The table reports Fermi velocity, density and volume per atom for 6 crystals that contain niobium. These values were not measured but calculated, with optPBE-vdW in VASP.

```json
[
  {"crystal": "NbSe2 (R3m)", "mean Fermi velocity (×10⁵ m/s)": 2.17, "density (g/cm³)": 5.993, "volume per atom (Å³)": 23.17},
  {"crystal": "NbW (Fd-3m)", "mean Fermi velocity (×10⁵ m/s)": 7.31, "density (g/cm³)": 13.489, "volume per atom (Å³)": 17.03},
  {"crystal": "NbN (NiAs type)", "mean Fermi velocity (×10⁵ m/s)": 4.30, "density (g/cm³)": 8.196, "volume per atom (Å³)": 10.83},
  {"crystal": "NbTe2 (R3m)", "mean Fermi velocity (×10⁵ m/s)": 2.35, "density (g/cm³)": 6.845, "volume per atom (Å³)": 28.15},
  {"crystal": "NbO2 (R3m)", "mean Fermi velocity (×10⁵ m/s)": 2.16, "density (g/cm³)": 5.406, "volume per atom (Å³)": 12.79},
  {"crystal": "TiNbN2 (R-3m)", "mean Fermi velocity (×10⁵ m/s)": 6.87, "density (g/cm³)": 6.809, "volume per atom (Å³)": 10.29}
]
```

In most cases, the density is higher where the Fermi velocity is higher. An exception to this tendency is provided by TiNbN2 and NbN: TiNbN2 has the higher Fermi velocity of the two (6.87 ×10⁵ m/s against 4.30 ×10⁵ m/s), yet its density (6.809 g/cm³) is lower than that of NbN (8.196 g/cm³).